Calculated effective electron mass and minimum direct gap of crystals that contain chlorine

The following values of effective electron mass and minimum direct gap for 7 crystals that contain chlorine are calculated, not measured. The calculations used revTPSS as implemented in VASP. All structures used here had previously been relaxed with PBEsol.

| crystal | electron mass (mₑ) | minimum direct gap (eV) |
|---|---|---|
| SrSnPCl (R3m) | 0.443 | 1.37 |
| CsCu2Cl3 (Cmcm) | 0.420 | 2.11 |
| In5Cl9 (R-3c) | 0.553 | 2.81 |
| BaSnPCl (R3m) | 0.489 | 1.17 |
| LiNbCl6 (R-3) | 1.576 | 2.32 |
| CaSnPbCl6 (P312) | 0.638 | 3.06 |
| Mg2BrCl3 (P-6m2) | 0.375 | 3.32 |

The largest minimum direct gap here belongs to Mg2BrCl3 (3.32 eV), and the smallest to BaSnPCl (1.17 eV). Within this set, the minimum direct gap and the effective electron mass vary largely independently of each other. Crystals that contain tin, of which there are 3, have a mean minimum direct gap of 1.87 eV. The rest average 2.64 eV.